This table holds calculated bulk modulus, mean nearest-neighbour distance and linear thermal expansion coefficient at 300 K for 13 crystals of space group I4_1md. The calculations were done in VASP at the PBEsol level.

<table>
<tr><th>crystal</th><th>bulk modulus (GPa)</th><th>mean nearest-neighbour distance (Å)</th><th>linear thermal expansion at 300 K (×10⁻⁶/K)</th></tr>
<tr><td>TaN</td><td>363.10</td><td>2.2074</td><td>4.2</td></tr>
<tr><td>RuSiO4</td><td>288.72</td><td>1.8041</td><td>4.2</td></tr>
<tr><td>WP</td><td>261.37</td><td>2.4473</td><td>5.3</td></tr>
<tr><td>SiGeO4</td><td>258.91</td><td>1.7906</td><td>5.1</td></tr>
<tr><td>WAs</td><td>222.03</td><td>2.5457</td><td>6.2</td></tr>
<tr><td>TaP</td><td>219.98</td><td>2.5106</td><td>5.0</td></tr>
<tr><td>HfGeO4</td><td>217.82</td><td>1.9149</td><td>4.3</td></tr>
<tr><td>HfSnO4</td><td>208.34</td><td>2.0676</td><td>2.8</td></tr>
<tr><td>MoAs</td><td>204.55</td><td>2.5367</td><td>6.3</td></tr>
<tr><td>GeSnO4</td><td>200.17</td><td>1.9139</td><td>5.6</td></tr>
<tr><td>NbAs</td><td>177.92</td><td>2.6032</td><td>6.2</td></tr>
<tr><td>YAlGe</td><td>86.21</td><td>2.6378</td><td>12.4</td></tr>
<tr><td>LaAlGe</td><td>78.83</td><td>2.7254</td><td>11.7</td></tr>
</table>

Crystals with a larger linear thermal expansion coefficient at 300 K mostly have a lower bulk modulus. One exception is WP. Its linear thermal expansion coefficient at 300 K is larger than that of HfSnO4 (5.3 ×10⁻⁶/K against 2.8 ×10⁻⁶/K), and still its bulk modulus, at 261.37 GPa, is higher than that of HfSnO4, at 208.34 GPa. No crystal in the table exceeds the bulk modulus of TaN, which is 363.10 GPa, and none falls below that of LaAlGe, which is 78.83 GPa.